Net spin moment per atom and density for a set of crystals that contain cobalt

In this table, 11 crystals that contain cobalt appear with their net spin moment per atom and density. None of the numbers were measured. All were calculated with rev-vdW-DF2 in VASP.

```
crystal    structure  net moment per atom (μB)  density (g/cm³)
CoCl2           C2/m                     0.000              3.6
BeCo       CsCl type                     0.168              6.6
Co2PCl           R3m                     0.377              4.6
LiCoPO4         Pnma                     0.429              3.9
CrCoS2Br2       Pmm2                     0.497              4.5
VCo        CsCl type                     0.928              7.7
CoO2            Fmmm                     0.955              4.0
CoCl2       fluorite                     1.000              3.9
Co3BrCl5          Cm                     1.000              3.9
CaZrCo10      P6/mmm                     1.123              7.7
Co2OF2          C2/m                     1.200              4.0
```

At the top end of the net spin moment per atom range stands Co2OF2 with 1.200 μB. The bottom end is CoCl2 (C2/m) with 0.000 μB. Sorting the entries by net spin moment per atom does not put them in any recognisable order of density.